Crystals of space group P3m1, calculated density, mean nearest-neighbour distance and maximum zone-centre phonon frequency without LO shift

In the table, 18 crystals of space group P3m1 are given with their density, mean nearest-neighbour distance and maximum zone-centre phonon frequency without LO shift, which were obtained from PET-OMat-S calculations in UPET 0.3.1.

| crystal | density (g/cm³) | mean nearest-neighbour distance (Å) | max. phonon at Γ, no LO shift (cm⁻¹) |
|---|---|---|---|
| TiPbAsN | 7.130 | 2.3296 | 576.5 |
| Mg2ZnCdTe4 | 4.530 | 2.7753 | 269.5 |
| CuAuPd2 | 12.902 | 2.6933 | 223.0 |
| B3SbAsN | 5.224 | 1.8816 | 943.1 |
| ZrSi5C6 | 3.672 | 1.9202 | 880.2 |
| MnCoNi | 8.977 | 2.4314 | 276.9 |
| Si3Sn | 3.521 | 2.4360 | 444.1 |
| Si5Sn | 3.162 | 2.3991 | 477.6 |
| Al3NiCuRu | 6.500 | 2.5321 | 333.4 |
| Fe2CoPd | 9.134 | 2.5339 | 248.1 |
| Zn5NiO6 | 5.390 | 1.9995 | 533.6 |
| YScBN3 | 4.922 | 2.1474 | 695.3 |
| EuGeP2 | 4.302 | 2.4603 | 370.4 |
| GaAlP2 | 3.152 | 2.3825 | 424.8 |
| Hg2Pb2SeS3 | 6.355 | 2.7126 | 245.4 |
| W4Mo3N7 | 12.925 | 2.1785 | 525.5 |
| ZnCdPbSe3 | 5.599 | 2.6499 | 188.8 |
| Al3CoNiCu | 5.919 | 2.4797 | 333.0 |

In general, the maximum zone-centre phonon frequency without LO shift is lower where the mean nearest-neighbour distance is larger. Mg2ZnCdTe4 and ZnCdPbSe3 go against this. Although the mean nearest-neighbour distance of Mg2ZnCdTe4 (2.7753 Å) is larger than that of ZnCdPbSe3 (2.6499 Å), a higher maximum zone-centre phonon frequency without LO shift is obtained for Mg2ZnCdTe4: 269.5 cm⁻¹ against 188.8 cm⁻¹. The mean maximum zone-centre phonon frequency without LO shift is 685.1 cm⁻¹ for the 4 crystals that contain nitrogen and 374.9 cm⁻¹ for all others.